## Point defects in crystals that contain titanium: computed density of states near the Fermi level, change in volume per atom and distance to the site's neighbours

The table below gives the density of states near the Fermi level, change in volume per atom and distance to the site's neighbours of 6 point defects in crystals that contain titanium, all calculated with optPBE-vdW in VASP.

| crystal | crystal structure | defect | DOS within 0.4 eV of the Fermi level (states/eV per atom) | change in volume (%) | mean distance to neighbours (Å) |
|---|---|---|---|---|---|
| Ti3In | P6_3/mmc | Ga-doped, cell of 24 atoms | 1.29 | -1.68 | 2.88 |
| TiPd2 | I4/mmm | Ni-doped, cell of 27 atoms | 0.68 | -0.98 | 2.89 |
| Ti | hcp | Ga-doped, cell of 36 atoms | 1.30 | -0.50 | 2.87 |
| Ti2In5 | P4/mbm | Mg-doped, cell of 28 atoms | 0.75 | -0.05 | 3.08 |
| Ti2GaN | P6_3/mmc | 12.5% C | 0.45 | 0.64 | 2.11 |
| TiAl3 | Cu3Au type | Hf-doped, cell of 32 atoms | 0.55 | 1.15 | 2.86 |

Of the crystals in the table, Hf-doped TiAl3 has the largest change in volume per atom, 1.15 %, and Ga-doped Ti3In the smallest change in volume per atom, -1.68 %. Crystals with a larger change in volume per atom mostly have a lower density of states near the Fermi level, though not without exceptions. An exception is Ga-doped Ti: its change in volume per atom is larger than that of Ga-doped Ti3In (-0.50 % against -1.68 %), yet its density of states near the Fermi level is higher (1.30 states/eV per atom against 1.29 states/eV per atom).